Densities of states near the Fermi level for a set of crystals of space group P4/mmm

The densities of states near the Fermi level of 6 crystals of space group P4/mmm were computed with GPAW, using r2SCAN, and are shown in the following table. Structural relaxation was done beforehand, with PBE. Unlike the other columns, the mean atomic mass is taken from the formula, not from the calculations.

\begin{tabular}{lrr}
\hline
crystal & DOS within 0.2 eV of the Fermi level (states/eV per atom) & mean atomic mass (u) \\
\hline
FePt & 0.60 & 125.46 \\
HfGa5Co & 0.34 & 83.72 \\
TiGa5Co & 0.37 & 65.06 \\
ZrTiN2 & 0.42 & 41.78 \\
Sc2PCl3 & 0.28 & 37.87 \\
LiScCu2O4 & 0.19 & 30.37 \\
\hline
\end{tabular}

No crystal in the table exceeds the density of states near the Fermi level of FePt, which is 0.60 states/eV per atom, and none falls below that of LiScCu2O4, which is 0.19 states/eV per atom. Crystals with a higher density of states near the Fermi level mostly have a higher mean atomic mass as well. One exception is ZrTiN2. Its density of states near the Fermi level is higher than that of HfGa5Co (0.42 states/eV per atom against 0.34 states/eV per atom), and still its mean atomic mass, at 41.78 u, is lower than that of HfGa5Co, at 83.72 u.